Lattice parameter a, Poisson's ratio, Debye temperature and shear modulus of crystals of the Cu3Au type

For 14 crystals of the Cu3Au type, the lattice parameter a, Poisson's ratio, Debye temperature and shear modulus were calculated with PBEsol, using VASP, and the results are collected in the following table.

```
crystal,a (Å),Poisson's ratio,elastic Debye temperature (K),shear modulus (GPa)
AlAu3,4.04,0.423,171.57,25.96
ZrNi3,3.70,0.335,405.68,70.27
CaIn3,4.64,0.270,219.11,23.91
Pd3Rh,3.85,0.344,348.47,78.44
CaSn3,4.69,0.297,217.56,23.84
LiIn3,4.48,0.353,169.62,13.26
Fe3Mo,3.56,0.301,541.18,129.14
La3In,4.97,0.289,182.41,21.27
FeRu3,3.70,0.246,556.53,181.47
Mn3Sb,3.76,0.273,479.59,105.20
Zn3Pb,4.23,0.444,110.98,6.73
SrCa3,5.57,0.300,182.90,7.44
TaFe3,3.63,0.342,392.07,87.06
YGa3,4.21,0.257,320.80,43.89
```

- Of the crystals listed, SrCa3 has the largest lattice parameter a, 5.57 Å, and Fe3Mo the smallest, 3.56 Å.
- The lattice parameter a and the shear modulus tend to move in opposite directions: where the lattice parameter a is larger, the shear modulus is usually lower.
- Compare CaSn3 with Zn3Pb. The lattice parameter a is larger for CaSn3 (4.69 Å, against 4.23 Å), while the shear modulus of CaSn3 is higher (23.84 GPa, against 6.73 GPa).